Calculated bulk modulus and elastic constant C11 for crystals that contain calcium

The table below lists 19 crystals that contain calcium. For each crystal it gives the bulk modulus and elastic constant C11. All values were calculated with PET-OMAD-S in UPET.

| crystal | structure | bulk modulus (GPa) | C11 (GPa) |
|---|---|---|---|
| CaNbO3 | cubic perovskite | 191 | 388.1 |
| CaMgSi2O6 | R-3 | 139 | 360.9 |
| CaTiPN | R3m | 125 | 176.0 |
| CaAl2C2 | P-3m1 | 125 | 283.0 |
| CaCo2Ge2 | I4/mmm | 105 | 185.8 |
| CaCu2Si2 | I4/mmm | 96 | 174.6 |
| CaZn2Ge2 | P4/nmm | 67 | 95.8 |
| CaSi2 | R-3m | 62 | 125.0 |
| CaAuSb | half-Heusler | 62 | 97.4 |
| Ca3GeN | Pm-3m | 58 | 120.4 |
| CaGe2Sn | P4/mmm | 57 | 76.3 |
| CaPbS2 | R-3m | 57 | 93.4 |
| CaLaSn6 | P4/mmm | 54 | 68.2 |
| CaCd2As2 | P-3m1 | 54 | 107.3 |
| Ca2CdH6 | I4/mmm | 47 | 105.9 |
| CaLiAs | P-62m | 46 | 83.2 |
| Ca2SbI | R-3m | 27 | 54.2 |
| CaMgTe2 | P3m1 | 27 | 32.4 |
| CsCaIBr2 | P4/mmm | 20 | 46.9 |

Which crystal has the highest elastic constant C11? The answer is CaNbO3, with 388.1 GPa. The lowest elastic constant C11 is found for CaMgTe2, with 32.4 GPa. A pattern appears when we sort by bulk modulus. As the bulk modulus becomes higher, the elastic constant C11 mostly becomes higher. Some crystals may break the pattern.

Here is one exception. The bulk modulus of CaGe2Sn is 57 GPa, and that of Ca2CdH6 is 47 GPa. So CaGe2Sn has the higher bulk modulus. But the elastic constant C11 of CaGe2Sn is lower: 76.3 GPa, compared with 105.9 GPa for Ca2CdH6. CaZn2Ge2 and Ca3GeN give a further exception. Look first at the bulk modulus. CaZn2Ge2 has 67 GPa, and Ca3GeN has 58 GPa. Now look at the elastic constant C11. CaZn2Ge2 has 95.8 GPa, and Ca3GeN has 120.4 GPa. So the elastic constant C11 of CaZn2Ge2 is lower, even though its bulk modulus is higher. Some crystals contain silicon. There are 3 of them. On average, their elastic constant C11 is 220.2 GPa. For the others, the average is 125.9 GPa.